Mean nearest-neighbour distance and density of crystals of space group Pmm2

The following table collects calculated mean nearest-neighbour distance and density for 15 crystals of space group Pmm2. We obtain them with PBEsol in GPAW 26.7.0. Unlike the other columns, the mean atomic mass comes from the formula alone, not from the calculations.

| crystal | mean nearest-neighbour distance (Å) | mean atomic mass (u) | density (g/cm³) |
|---|---|---|---|
| TaNb3Co12 | 2.46 | 72.9 | 10.455 |
| Ti4SiGe3 | 2.58 | 54.7 | 5.300 |
| Cu6GeSn | 2.59 | 71.6 | 9.050 |
| ZnPbSeS | 2.50 | 95.9 | 5.777 |
| AlBPN | 1.79 | 20.7 | 3.094 |
| ZrHfNb2O8 | 2.15 | 48.6 | 7.771 |
| TaW3Si3Ge | 2.61 | 111.2 | 12.324 |
| CuIrW2 | 2.69 | 155.9 | 18.218 |
| Na2HgGeO4 | 2.09 | 47.9 | 6.663 |
| VMoN2 | 2.10 | 43.7 | 7.917 |
| Ni6Sn2BiSb | 2.48 | 92.0 | 9.861 |
| Cd2Sn2TeSe2S | 2.84 | 97.5 | 6.554 |
| MnCoNiPd | 2.47 | 69.7 | 9.472 |
| SiGe2Pb | 2.52 | 95.1 | 6.071 |
| MnFeNiPd | 2.53 | 69.0 | 9.139 |

- When we move to crystals whose mean nearest-neighbour distance is larger, the mean atomic mass mostly becomes higher too.
- The tendency does not hold for Ti4SiGe3 and TaNb3Co12. Although Ti4SiGe3 has a larger mean nearest-neighbour distance (2.58 Å against 2.46 Å), its mean atomic mass is lower than that of TaNb3Co12 (54.7 u against 72.9 u).
- The smallest mean nearest-neighbour distance belongs to AlBPN (1.79 Å), the largest mean nearest-neighbour distance to Cd2Sn2TeSe2S (2.84 Å).